Densities of states near the Fermi level of crystals that contain platinum

The densities of states near the Fermi level of 9 crystals that contain platinum were calculated with r2SCAN, using VASP 6.6.1, and are collected in the table. Structural relaxation preceded the calculations and was carried out with PBE. The mean atomic mass is not a result of the calculations but follows directly from the chemical formula.

| crystal | mean atomic mass (u) | DOS within 0.2 eV of the Fermi level (states/eV per atom) |
|---|---|---|
| TiPtSiGe (Pmc2_1) | 86 | 0.56 |
| Pt6PbSb (P4/mmm) | 187 | 0.47 |
| PdPtTe2Se2 (Pm) | 119 | 0.38 |
| CoPtSi2 (Pmn2_1) | 78 | 0.18 |
| Pt4Si3Ge (R3m) | 117 | 0.19 |
| Co2PdPtSi2 (P-4m2) | 79 | 0.47 |
| Al3CoPtRh (P4mm) | 73 | 0.30 |
| NiPtRu2 (P3m1) | 114 | 1.24 |
| MnFe6Pt (Cmmm) | 73 | 0.56 |

The lowest density of states near the Fermi level in the table is that of CoPtSi2 (0.18 states/eV per atom), and the highest density of states near the Fermi level is that of NiPtRu2 (1.24 states/eV per atom). Sorting the crystals by mean atomic mass does not produce any clear ordering in density of states near the Fermi level.